### Calculated band gap and mean nearest-neighbour distance of single layers

For each of 18 single layers, the file records the band gap and mean nearest-neighbour distance as calculated with revPBE using GPAW.

| crystal | band gap (eV) | mean nearest-neighbour distance (Å) |
|---|---|---|
| TiSe2 | 0.000 | 2.58 |
| NbTe2 | 0.000 | 2.82 |
| NbO2 | 0.000 | 2.09 |
| NiO | 0.000 | 1.93 |
| In2Te3 | 0.000 | 2.97 |
| ZrSnSe4 | 0.000 | 2.72 |
| NbSe2 | 0.000 | 2.62 |
| TiTe2 | 0.000 | 2.80 |
| TiS2 | 0.148 | 2.44 |
| SnSeS | 0.258 | 2.71 |
| ScAsTeSe2 | 0.297 | 2.77 |
| Sb2Te3 | 0.650 | 3.07 |
| ScSbTeSe2 | 0.660 | 2.84 |
| ScBiTeSe2 | 0.826 | 2.87 |
| ZrSeS | 0.941 | 2.64 |
| MoTe2 | 1.033 | 2.74 |
| SnSe | 1.116 | 2.74 |
| PtSe2 | 1.364 | 2.54 |

No consistent link between band gap and mean nearest-neighbour distance is apparent in these data.